### Results for crystals that contain gallium: effective electron mass, volume per atom and shear modulus

In VASP, we ran PBE calculations on 13 crystals that contain gallium. The table holds the resulting effective electron mass, volume per atom and shear modulus.

```
crystal,structure,electron mass (mₑ),volume per atom (Å³),shear modulus (GPa)
Al2GaInSb4,Pmm2,0.02,31.6,26.21
Al3Ga2Sb3As2,Cm,0.04,27.4,32.29
Ga2CdSe4,I-4,0.14,27.0,18.58
AlGaInAs3,Cm,0.03,25.5,34.32
GaIn2P3,Cmc2_1,0.06,24.4,36.21
GaAlAs2,P3m1,0.06,23.6,39.26
Ga3BAs4,P-43m,0.23,21.0,49.43
AlGaIn2S6,R3,0.09,20.4,28.16
Ga2CS,R3m,0.32,16.6,49.58
BaLaGaO4,I4mm,0.65,14.6,52.15
AlGaInN3,Pmm2,0.15,12.6,87.05
YScAlGaN4,P2/m,0.14,11.7,114.99
GaBO3,R-3c,0.54,8.9,98.20
```

Of all crystals in the table, YScAlGaN4 has the highest shear modulus (114.99 GPa), and Ga2CdSe4 has the lowest shear modulus (18.58 GPa). As a tendency, a crystal with a higher shear modulus has a smaller volume per atom. One exception is GaIn2P3, whose shear modulus of 36.21 GPa is higher than the 28.16 GPa of AlGaIn2S6, whilst its volume per atom, 24.4 Å³, is larger than 20.4 Å³.

Keep in mind that PBE usually overestimates volumes a little, so the densities come out slightly low.